## The distance to the site's neighbours and change in volume per atom of point defects in crystals that contain nickel

The table below lists the distance to the site's neighbours and change in volume per atom of 7 point defects in crystals that contain nickel, all calculated with PBEsol in VASP.

| crystal | crystal structure | defect | mean distance to neighbours (Å) | change in volume (%) |
|---|---|---|---|---|
| NiS2 | Pa-3 | 12.5% Sn | 2.606 | 6.2 |
| Ti4Ni4Si3Ge | Pm | 25% Ag | 2.724 | 5.0 |
| NiCu9Pt2 | P4/mmm | 11.1% Au | 2.605 | 4.0 |
| AlNi | R-3m | Sn-doped, cell of 32 atoms | 2.671 | 1.9 |
| CoNi3Si8 | Pm-3m | 6.25% As | 2.376 | 1.8 |
| Co3NiSi8 | Pm-3m | 6.25% As | 2.329 | 1.1 |
| CoNiSiGe | Pmm2 | 12.5% Cu | 2.446 | 0.8 |

The values of change in volume per atom span the interval between CoNiSiGe with 12.5% Cu, at 0.8 %, and NiS2 with 12.5% Sn, at 6.2 %. A larger change in volume per atom usually goes together with a larger distance to the site's neighbours in this table.

Not every pair follows this rule. With 6.2 % against 5.0 %, NiS2 with 12.5% Sn has a larger change in volume per atom than Ti4Ni4Si3Ge with 25% Ag, but its distance to the site's neighbours is smaller: 2.606 Å compared with 2.724 Å. The mean change in volume per atom is 1.2 % among the 3 crystals that contain cobalt and 4.3 % among those that do not.